Results for crystals that contain iron: transverse speed of sound, longitudinal speed of sound, elastic constant C44 and Young's modulus

The table below lists transverse speed of sound, longitudinal speed of sound, elastic constant C44 and Young's modulus for 21 crystals that contain iron, all calculated with r2SCAN in the unnamed code.

| crystal | structure | transverse speed of sound (km/s) | longitudinal speed of sound (km/s) | C44 (GPa) | Young's modulus (GPa) |
|---|---|---|---|---|---|
| FeCu3Se4 | P-43m | 1.8 | 3.24 | 17.32 | 45 |
| VFeBi | half-Heusler | 1.8 | 4.40 | 16.41 | 96 |
| Sc2FeGe2Sn4 | I4/mmm | 2.1 | 4.28 | 26.54 | 82 |
| ScFeBi2O6 | R3 | 2.2 | 4.37 | 34.32 | 102 |
| FeCo2Pb | Heusler | 2.3 | 4.59 | 72.51 | 156 |
| FeCu3S4 | P-43m | 2.4 | 4.26 | 20.26 | 59 |
| Ba2Fe2Se2OF2 | I4/mmm | 2.5 | 4.54 | 41.14 | 92 |
| FeNiPd2 | P4/mmm | 2.8 | 5.39 | 108.37 | 209 |
| FeMo | CsCl type | 2.8 | 5.70 | 100.76 | 195 |
| Fe3As | Cu3Au type | 2.9 | 5.59 | 91.77 | 176 |
| Sc2Zn4FeGe2 | I4/mmm | 2.9 | 5.16 | 58.47 | 130 |
| LaScFeBiO6 | R3 | 3.0 | 5.48 | 59.31 | 163 |
| Fe6Ge2C | P-62m | 3.1 | 5.97 | 114.73 | 202 |
| Fe6Ge2B | P-62m | 3.3 | 6.05 | 110.13 | 219 |
| Mn2FeP6C6 | P-31m | 3.3 | 6.87 | 21.35 | 82 |
| V2FeW | Heusler | 3.3 | 6.15 | 97.98 | 314 |
| Sr2FeBiO6 | Fm-3m | 3.4 | 6.15 | 78.10 | 200 |
| Sc2Al4FeGe2 | I4/mmm | 3.8 | 6.50 | 55.83 | 153 |
| Sr2FeRuO6 | Fm-3m | 4.0 | 7.10 | 92.88 | 237 |
| AlFeCo2 | Heusler | 4.0 | 7.01 | 163.02 | 299 |
| FeSi2 | P4/mmm | 5.4 | 8.83 | 138.39 | 352 |

Sorting by transverse speed of sound mostly sorts by longitudinal speed of sound as well: crystals with a higher transverse speed of sound generally show a higher longitudinal speed of sound. FeCu3S4 goes against this: its transverse speed of sound is higher than that of VFeBi (2.4 km/s against 1.8 km/s), yet its longitudinal speed of sound is lower (4.26 km/s against 4.40 km/s). Sc2Zn4FeGe2 and FeMo do not follow the trend either. The transverse speed of sound of Sc2Zn4FeGe2 is higher (2.9 km/s versus 2.8 km/s), while its longitudinal speed of sound is lower (5.16 km/s versus 5.70 km/s for FeMo).